# Calculated substitution energy, distance to the site's neighbours and change in volume per atom across oxygen-doped crystals that contain nitrogen

For 17 oxygen-doped crystals that contain nitrogen, the table gives the substitution energy, distance to the site's neighbours and change in volume per atom that SevenNet yields at the SevenNet-0 level.

| crystal | crystal structure | defect | substitution energy (eV) | mean distance to neighbours (Å) | change in volume (%) |
|---|---|---|---|---|---|
| ScInN2 | Pmn2_1 | O-doped, cell of 32 atoms | -3.40 | 2.18 | -0.47 |
| GaIn5N6 | Pmm2 | O-doped, cell of 24 atoms | -2.68 | 2.23 | -0.24 |
| Sc2AlInN4 | I4/mmm | O-doped, cell of 32 atoms | -2.57 | 2.30 | 0.01 |
| ZnSnN2 | R3m | O-doped, cell of 28 atoms | -2.36 | 2.23 | 0.61 |
| Sc2GaIn2N5 | Cm | O-doped, cell of 30 atoms | -2.35 | 2.37 | 0.77 |
| AlN | P6_3/mmc | O-doped, cell of 32 atoms | -2.34 | 2.07 | 1.29 |
| Sc4In3N7 | C2/m | O-doped, cell of 28 atoms | -2.32 | 2.35 | 0.07 |
| InN | rock salt | O-doped, cell of 32 atoms | -1.78 | 2.42 | 0.86 |
| Ga3AlN4 | P3m1 | O-doped, cell of 32 atoms | -1.56 | 2.05 | 1.12 |
| TiN | rock salt | O-doped, cell of 32 atoms | -1.56 | 2.12 | -0.25 |
| Si3N4 | P6_3/m | O-doped, cell of 42 atoms | -1.53 | 1.82 | 0.20 |
| Si5Ge7N16 | P1 | O-doped, cell of 28 atoms | -1.51 | 1.90 | 0.38 |
| ZrN | rock salt | O-doped, cell of 32 atoms | -1.37 | 2.41 | 0.33 |
| HfTiN2 | P4/mmm | O-doped, cell of 32 atoms | -1.23 | 2.30 | 0.30 |
| Hf3CN2 | P2/m | O-doped, cell of 24 atoms | -1.12 | 2.36 | 0.31 |
| TaNb5N6 | Pmm2 | O-doped, cell of 24 atoms | -0.77 | 2.29 | -0.08 |
| Ta6C2N | P312 | O-doped, cell of 27 atoms | -0.30 | 2.24 | -0.32 |

O-doped Ta6C2N shows the highest substitution energy in the table (-0.30 eV), while O-doped ScInN2 shows the lowest (-3.40 eV). Sorting by the substitution energy leaves the distance to the site's neighbours without any clear pattern. Splitting the table, we find a mean substitution energy of -2.66 eV for the 4 crystals that contain scandium and of -1.55 eV for all others. The study treats neutral defects only and takes the pure elements as the source and sink of exchanged atoms.